# The maximum zone-centre phonon frequency without LO shift and density of crystals of space group I4/mcm

The table below lists the maximum zone-centre phonon frequency without LO shift and density of 13 crystals of space group I4/mcm. All values were calculated with PET-OMAD-S in UPET 0.3.1.

```
crystal  max. phonon at Γ, no LO shift (cm⁻¹)  density (g/cm³)
MgPbS2                                 348.79              5.8
RuSn2                                  234.37              9.8
InSe                                   229.81              6.1
Ti2Ir                                  254.43              9.7
KInTe2                                 183.23              5.1
AlInSe2                                233.65              5.2
InP                                    303.57              6.0
Mn2B                                   620.18              7.9
InS                                    330.45              5.1
Ni2B                                   493.53              8.4
Zr2Ni                                  227.63              7.6
InTe                                   182.34              6.6
HfV4Si3                                485.38              7.0
```

For this set of crystals, there is no clear link between the density and the maximum zone-centre phonon frequency without LO shift. On average, the density is 5.7 g/cm³ for the 6 crystals that contain indium and 8.0 g/cm³ for the remaining ones. In the series InS 5.1 g/cm³, InSe 6.1 g/cm³, InTe 6.6 g/cm³, one element moves down its group step by step, and the density increases with each step.